**Calculated net spin moment per atom outside the frozen 4f shells and volume per atom for crystals of space group I4/mcm that contain tin**

I ran PBE calculations in VASP for 9 crystals of space group I4/mcm that contain tin, and the table gives their net spin moment per atom outside the frozen 4f shells and volume per atom. I did not calculate the mean atomic mass. It comes directly from the chemical formula.

| crystal | net moment per atom, without frozen 4f (μB) | mean atomic mass (u) | volume per atom (Å³) |
|---|---|---|---|
| SmMn9Sn4 | 1.3 | 79.97 | 16.57 |
| NdFe4Sn2 | 1.2 | 86.43 | 17.80 |
| ErMn4Sn2 | 0.9 | 89.20 | 17.38 |
| TmCo9Sn4 | 0.7 | 83.87 | 15.08 |
| TmCo4Cu5Sn4 | 0.2 | 85.52 | 15.80 |
| NdNi9Sn4 | 0.0 | 81.95 | 15.30 |
| NdNi4Sn2 | 0.0 | 88.06 | 16.77 |
| Er4TmNi2Sn | 0.0 | 134.26 | 23.75 |
| NdFeSn4 | 0.0 | 112.49 | 24.94 |

The mean atomic mass and the volume per atom tend to move together in this set: crystals with a higher mean atomic mass usually have a larger volume per atom. The tendency does not hold for TmCo9Sn4 and SmMn9Sn4. With 83.87 u against 79.97 u, TmCo9Sn4 has the higher mean atomic mass, but its volume per atom, 15.08 Å³, is smaller than that of SmMn9Sn4, 16.57 Å³. Of the crystals in the table, NdFeSn4 has the largest volume per atom, at 24.94 Å³, and TmCo9Sn4 has the smallest volume per atom, at 15.08 Å³.